## Table of shear modulus and bulk modulus for crystals of 5 elements

The following table holds calculated shear modulus and bulk modulus for 10 crystals of 5 elements. The calculations used MACE-MPA-0+D3(BJ) and were run in MACE.

| crystal | structure | shear modulus (GPa) | bulk modulus (GPa) |
|---|---|---|---|
| Al3In3Sb2As2P2 | Cm | 26.46 | 66.77 |
| Mg3ZnSi2Ge2O12 | P1 | 69.89 | 119.37 |
| LaLu5ScAlO12 | Cm | 51.74 | 138.20 |
| MgZn3Si2Ge2O12 | P1 | 38.97 | 67.09 |
| Be2SiGeAsP3 | P1 | 51.17 | 96.46 |
| AlGa2InSbP3 | Pm | 29.07 | 71.94 |
| Zn5CdTeSeS4 | Cm | 24.50 | 66.02 |
| Bi4Sb4TeSe5S6 | Pm | 15.70 | 33.63 |
| GaIn3Te2SeS | Cm | 13.91 | 26.15 |
| AlInBAs2P | C222_1 | 30.48 | 77.28 |

On the whole, a higher bulk modulus goes with a higher shear modulus. Compare LaLu5ScAlO12 and Mg3ZnSi2Ge2O12: the first has the higher bulk modulus, 138.20 GPa against 119.37 GPa, but its shear modulus is lower, 51.74 GPa against 69.89 GPa. The shear modulus ranges from 13.91 GPa for GaIn3Te2SeS to 69.89 GPa for Mg3ZnSi2Ge2O12.